Calculated values of effective hole mass, effective electron mass and minimum direct gap for 8 crystals that contain silicon are collected in the table. The calculations used LDA in GPAW. All structures come from an earlier relaxation with HSE06, a different method. The mean atomic mass needs no calculation of the crystal, since the formula fixes it.

| crystal | structure | mean atomic mass (u) | hole mass (mₑ) | electron mass (mₑ) | minimum direct gap (eV) |
|---|---|---|---|---|---|
| Cu2HgSiS4 | I-42m | 61 | 0.352 | 0.1 | 0.43 |
| SiC | zinc blende | 20 | 0.513 | 0.3 | 4.59 |
| GaSiO3 | P-31m | 29 | 0.576 | 0.4 | 3.79 |
| SrAu2SiS4 | I222 | 80 | 0.584 | 0.3 | 1.97 |
| CaAu2SiS4 | I222 | 74 | 0.587 | 0.4 | 2.16 |
| SiC | P6_3mc | 20 | 0.638 | 0.4 | 3.31 |
| Au2SiPbS4 | I222 | 95 | 0.739 | 0.5 | 1.54 |
| SiO2 | I-42d | 20 | 2.639 | 1.9 | 6.69 |

- On the whole, the crystals with a larger effective hole mass are also those with a larger effective electron mass, with some exceptions.
- Compare SrAu2SiS4 with GaSiO3: SrAu2SiS4 has the larger effective hole mass, 0.584 mₑ against 0.576 mₑ, and still its effective electron mass (0.3 mₑ) is smaller than that of GaSiO3 (0.4 mₑ).
- SiO2 shows the largest effective electron mass here (1.9 mₑ), Cu2HgSiS4 the smallest (0.1 mₑ).